# Point defects in crystals that contain antimony: maximum gap near the Fermi level and distance to the site's neighbours

For 10 point defects in crystals that contain antimony we calculated the maximum gap near the Fermi level and distance to the site's neighbours with r2SCAN in VASP 6.6.1, and the table collects those values.

| crystal | crystal structure | defect | max. gap near the Fermi level (eV) | mean distance to neighbours (Å) |
|---|---|---|---|---|
| InBi2SbTe6 | – | Sn-doped, sheet, cell of 20 atoms | 0.2 | 3.0857 |
| Al3GaIn2Sb6 | Cm | 5.56% Te | 0.7 | 2.8620 |
| AlGaIn2Sb4 | Amm2 | Mg-doped, cell of 32 atoms | 0.3 | 2.7733 |
| Mg3SbAs | Pmm2 | 25% Ge | 0.4 | 2.7010 |
| GeSb2Te2S2 | – | 25% Sn, sheet | 0.6 | 2.6955 |
| Al5InSb6 | Pm | 8.33% Sn | 1.1 | 2.6890 |
| Al5GaSb6 | Cm | 20% Si | 0.6 | 2.6650 |
| NbFeSb | half-Heusler | Pb-doped, cell of 24 atoms | 0.7 | 2.6222 |
| Al3InSb4 | P-43m | 12.5% Ge | 1.1 | 2.5338 |
| Al2GaSb3 | P3m1 | Si-doped, cell of 24 atoms | 1.0 | 2.4516 |

So two crystals can match in distance to the site's neighbours and still differ in maximum gap near the Fermi level: Mg3SbAs with 25% Ge and Al5InSb6 with 8.33% Sn have 2.7010 Å and 2.6890 Å, but 0.4 eV and 1.1 eV. If you sort by distance to the site's neighbours, the maximum gap near the Fermi level mostly goes down, so a larger distance to the site's neighbours tends to come with a smaller maximum gap near the Fermi level. Against the trend, Al3GaIn2Sb6 with 5.56% Te has a larger distance to the site's neighbours than Mg3SbAs with 25% Ge, 2.8620 Å against 2.7010 Å, and a maximum gap near the Fermi level that is larger, 0.7 eV against 0.4 eV. Going by the trend, Al5InSb6 with 8.33% Sn has the larger distance to the site's neighbours, 2.6890 Å against 2.6222 Å for Pb-doped NbFeSb, so one would expect the usual ordering in maximum gap near the Fermi level. It does not hold here either, since 1.1 eV for Al5InSb6 with 8.33% Sn is larger than 0.7 eV for Pb-doped NbFeSb.